### Computed Debye temperature, longitudinal speed of sound and shear modulus of crystals of two elements

Here are the calculated Debye temperature, longitudinal speed of sound and shear modulus for 12 crystals of two elements, obtained with PBEsol in the unnamed code.

| crystal | structure | elastic Debye temperature (K) | longitudinal speed of sound (km/s) | shear modulus (GPa) |
|---|---|---|---|---|
| CO2 | I-42d | 1051 | 10.0 | 127.66 |
| Ti2Zn | P6_3/mmc | 391 | 5.7 | 49.13 |
| CoGe2 | I4/mcm | 428 | 5.6 | 78.97 |
| MgSe | rock salt | 391 | 5.4 | 44.32 |
| WGe2 | P6_222 | 396 | 5.2 | 105.98 |
| PaN | rock salt | 358 | 5.2 | 95.43 |
| NbCu | NiAs type | 280 | 5.1 | 35.59 |
| CoGe2 | I4/mmm | 273 | 4.6 | 30.91 |
| Ta8Au | I4/mmm | 268 | 4.2 | 75.24 |
| ZrSe2 | P2_1/c | 251 | 3.8 | 28.12 |
| Cd3Pd | Cu3Au type | 218 | 3.7 | 29.57 |
| CaI2 | Pnnm | 141 | 2.7 | 8.55 |

CO2 has the highest Debye temperature in the table (1051 K). The lowest Debye temperature belongs to CaI2 (141 K). Crystals with a higher Debye temperature mostly have a higher longitudinal speed of sound as well, though not without exceptions. Compare WGe2 with Ti2Zn: Debye temperature 396 K against 391 K, longitudinal speed of sound 5.2 km/s against 5.7 km/s. The Debye temperature of WGe2 is higher, and still its longitudinal speed of sound is lower.